### Overview of the density of states near the Fermi level and formation energy of crystals of space group Cm

For 11 crystals of space group Cm, I calculated the density of states near the Fermi level and formation energy with PBE+D3(BJ) as implemented in GPAW. The results are collected in the following table.

| crystal | DOS within 0.2 eV of the Fermi level (states/eV per atom) | formation energy (eV/atom) |
|---|---|---|
| ZrMoTe2Se2 | 0.532 | -0.6510 |
| VSnSe3S | 0.479 | -0.5030 |
| Nb2PdS3O3 | 0.131 | -1.3849 |
| NbVAs2Br2 | 0.726 | -0.4245 |
| TaNbS2O2 | 0.430 | -1.7218 |
| NbW2S6 | 0.329 | -1.0404 |
| Bi2Sb2As3Br3 | 0.264 | -0.2209 |
| NbMo2S6 | 0.368 | -1.0774 |
| AlInTe3 | 0.276 | -0.2687 |
| As2P5Cl3 | 0.231 | -0.1062 |
| HfMoS4 | 0.516 | -1.1409 |

I could not identify a clear trend linking the densities of states near the Fermi level to the formation energies in this set. Of the crystals in the table, 6 contain sulfur. Their mean formation energy is -1.1447 eV/atom, while that of the others is -0.3343 eV/atom.